Crystals of space group Pm compared by effective hole mass and minimum direct gap

For 8 crystals of space group Pm, the effective hole mass and minimum direct gap were calculated with r2SCAN in VASP 6.6.1, and the results are collected below. Before these calculations, the structures were relaxed with r2SCAN+rVV10, which is not the method used for the values themselves. The mean atomic mass needs no calculation of the crystal, since it follows from the formula alone.

```
crystal,hole mass (mₑ),mean atomic mass (u),minimum direct gap (eV)
Mg2ZnGe3O6,1.308,36,2.0
Ge3PbS4,1.205,69,1.5
Ge3PbSe4,0.483,93,1.1
Ge2Sn2Se3S,0.571,81,1.0
CdSn5S6,0.337,75,0.9
Pb4Bi4Te5Se5,0.272,150,0.9
Ge3SnTeSe3,0.391,88,0.8
Ge3PbTe4,0.218,117,0.8
```

Going down the group in the series Ge3PbS4 1.5 eV, Ge3PbSe4 1.1 eV, Ge3PbTe4 0.8 eV, the minimum direct gap decreases steadily. On the whole, the minimum direct gap is larger where the effective hole mass is larger, although the rule is not strict. One exception is Ge3SnTeSe3, which has a larger effective hole mass than Pb4Bi4Te5Se5 (0.391 mₑ against 0.272 mₑ) but a smaller minimum direct gap (0.8 eV against 0.9 eV). Averaged over the 3 crystals that contain tellurium, the minimum direct gap comes to 0.8 eV. For the remaining crystals the mean is 1.3 eV.